The minimum optical phonon frequency, elastic constant C12 and shear modulus of crystals of space group P-4m2 from calculation

For 10 crystals of space group P-4m2, the table gives the minimum optical phonon frequency, elastic constant C12 and shear modulus as calculated with PBE in SIESTA.

| crystal | min. optical phonon at Γ (cm⁻¹) | C12 (GPa) | shear modulus (GPa) |
|---|---|---|---|
| Ga2AsP | 71 | 24.3 | 46.14 |
| GaAlAs2 | 88 | 22.1 | 40.30 |
| CdCuO2 | 138 | 194.9 | 35.47 |
| Al2SbAs | 82 | 22.2 | 34.37 |
| Zn2TeSe | 66 | 24.0 | 21.56 |
| HgZnTe2 | 38 | 27.1 | 20.95 |
| CdPbAs2 | 37 | 29.3 | 16.26 |
| CdHgS2 | 33 | 40.0 | 16.13 |
| MgHgS2 | 46 | 38.6 | 14.50 |
| MnHgS2 | 29 | 50.0 | 11.03 |

CdCuO2 has the highest minimum optical phonon frequency in the table (138 cm⁻¹), and MnHgS2 has the lowest minimum optical phonon frequency (29 cm⁻¹). The crystals with a higher minimum optical phonon frequency mostly also have a higher shear modulus. Against this tendency, CdCuO2 has a higher minimum optical phonon frequency than Ga2AsP (138 cm⁻¹ and 71 cm⁻¹) and still a lower shear modulus (35.47 GPa and 46.14 GPa). Crystals that contain mercury (4 in the table) average 36 cm⁻¹ in minimum optical phonon frequency, the others 80 cm⁻¹.